Crystals of space group I-4 and their refractive index, elastic constant C13 and estimated Vickers hardness

The table below covers 6 crystals of space group I-4. The refractive index, elastic constant C13 and estimated Vickers hardness in it were calculated with PBEsol, using VASP.

```
crystal	long-wavelength refractive index	C13 (GPa)	estimated Vickers hardness (GPa)
Al5As4P	3.05	56.9	6.1
Al5AsP4	2.93	63.9	6.7
Si9Ge	3.70	60.5	9.2
SiGe5N8	2.35	164.1	16.2
Si5SnN8	2.25	188.1	17.4
Al2GaBN4	2.26	175.4	21.8
```

For refractive index, the two ends are Si9Ge at 3.70 and Si5SnN8 at 2.25. If you sort by elastic constant C13, the refractive index mostly goes down, so a higher elastic constant C13 tends to come with a lower refractive index. Not every crystal fits, though. Si9Ge has an elastic constant C13 of 60.5 GPa against 56.9 GPa for Al5As4P, but its refractive index, at 3.70, is higher than the 3.05 of Al5As4P. The 3 crystals that contain nitrogen have a mean refractive index of 2.29, and the rest have one of 3.23.